Calculated density of states near the Fermi level and work function of films with (010) faces

For each of 13 films with (010) faces, the table gives density of states near the Fermi level and work function. Values are results of PW91 calculations carried out with Quantum ESPRESSO 7.5. The calculations were performed on structures previously relaxed with PBEsol.

```
crystal,crystal structure,film,DOS within 0.2 eV of the Fermi level (states/eV per atom),work function (eV)
NiCu3Au2(010),–,"11 Å, Au at the surface",0.37,5.1
Ni2PdPtSi4(010),–,"12 Å, Pt at the surface",0.48,4.7
NiCu5(010),–,"11 Å, Cu at the surface",0.41,4.7
TiVSi4(010),Amm2,6.9 Å,0.53,4.5
NiPdSi2(010),–,"12 Å, Pd at the surface",0.45,4.3
Ti2SiGe(010),C2/m,7.3 Å,0.75,4.0
TiTaSi2(010),–,"8 Å, Ta at the surface",0.68,4.0
ZrTiSi2(010),P2_1/m,5.5 Å,0.54,3.9
ZrSi(010),Pnma,3.8 Å,0.61,3.9
TiNbSi2(010),–,"8 Å, Nb at the surface",0.79,3.8
TiSi(010),–,"8 Å, Ti at the surface",0.85,3.6
HfTiSi2(010),–,"8 Å, Hf at the surface",0.68,3.6
Zr4CN(010),Cmmm,15.3 Å,0.68,3.2
```

Of the crystals listed, TiSi(010) has the highest density of states near the Fermi level, at 0.85 states/eV per atom, and NiCu3Au2(010) the lowest, at 0.37 states/eV per atom. In general, the density of states near the Fermi level is lower where the work function is larger. The relation is a tendency, not a rule. The tendency does not hold for TiNbSi2(010) compared with Zr4CN(010). With a larger work function (3.8 eV, against 3.2 eV for Zr4CN(010)), TiNbSi2(010) has a higher density of states near the Fermi level, 0.79 states/eV per atom against 0.68 states/eV per atom. A mean density of states near the Fermi level of 0.43 states/eV per atom is found for the 4 crystals that contain nickel, and one of 0.68 states/eV per atom for the rest.